**Minimum direct gaps of crystals of two elements**

This file holds minimum direct gaps for 6 crystals of two elements. The values come from TM calculations run in VASP. The structures used here come from an earlier relaxation with r2SCAN. Mean atomic mass comes from the chemical formula, not from the calculations.

| crystal | mean atomic mass (u) | minimum direct gap (eV) |
|---|---|---|
| HfO2 (Pbcn) | 70.16 | 4.8 |
| Ga2O3 (C2/m) | 37.49 | 2.5 |
| ZnS (P6_3mc) | 48.72 | 2.3 |
| SnO2 (Pbcn) | 50.24 | 1.6 |
| Ga2Se3 (Cc) | 75.27 | 1.4 |
| Lu2S3 (Pnma) | 89.22 | 0.7 |

The minimum direct gap is largest for HfO2 and smallest for Lu2S3. The values are 4.8 eV and 0.7 eV. The table shows a trend. Where the mean atomic mass is higher, the minimum direct gap is mostly smaller. The trend does not hold for HfO2 and ZnS. Mean atomic mass: 70.16 u for HfO2, 48.72 u for ZnS. Minimum direct gap: 4.8 eV for HfO2, 2.3 eV for ZnS. So HfO2 has the higher mean atomic mass, but its minimum direct gap is larger.